Crystals that contain lanthanum, computed density, bulk modulus, volume per atom and shear modulus

The table below lists the density, bulk modulus, volume per atom and shear modulus of 14 crystals that contain lanthanum, calculated with PET-OMat-S in UPET. The calculations say nothing about whether all of these crystals can be made. Some of them have not been made and exist only as proposals.

| crystal | structure | density (g/cm³) | bulk modulus (GPa) | volume per atom (Å³) | shear modulus (GPa) |
|---|---|---|---|---|---|
| LaHfN2 | P4/mmm | 9.6 | 175 | 14.99 | 101.6 |
| LaCuPt4 | Cmmm | 14.8 | 155 | 18.33 | 59.2 |
| LaY3Al8 | I-42d | 4.1 | 72 | 20.94 | 55.2 |
| La2Zn2CoNi7 | P-6m2 | 8.2 | 122 | 14.84 | 53.1 |
| LaZn3C2 | P6/mmm | 7.1 | 109 | 14.07 | 45.0 |
| La2Zn3Pd4Ge3 | P6/mmm | 8.2 | 90 | 18.89 | 35.2 |
| LaEuVPO8 | I-4m2 | 4.7 | 96 | 14.60 | 34.3 |
| LaPb2BiO6 | R-3 | 8.3 | 71 | 17.18 | 34.2 |
| La2FeRuSi2 | P-4m2 | 6.4 | 60 | 21.14 | 34.1 |
| LaNi3Pb2 | P6/mmm | 10.1 | 86 | 20.02 | 33.1 |
| LaYCo4Au4As4 | Pm | 10.5 | 93 | 17.58 | 24.2 |
| LaBi | rock salt | 7.8 | 46 | 36.97 | 22.6 |
| La12Mg2InPb | P1 | 6.2 | 31 | 34.05 | 13.8 |
| LaZn3SiPb | P6_3/mmc | 7.2 | 58 | 21.82 | 11.0 |

In most cases, a crystal with a larger volume per atom has a lower bulk modulus. The tendency does not hold for LaHfN2 and LaZn3C2. Although the volume per atom of LaHfN2 is larger (14.99 Å³, compared with 14.07 Å³), its bulk modulus of 175 GPa is higher than the 109 GPa of LaZn3C2. Of the crystals in the table, LaBi has the largest volume per atom (36.97 Å³) and LaZn3C2 the smallest (14.07 Å³).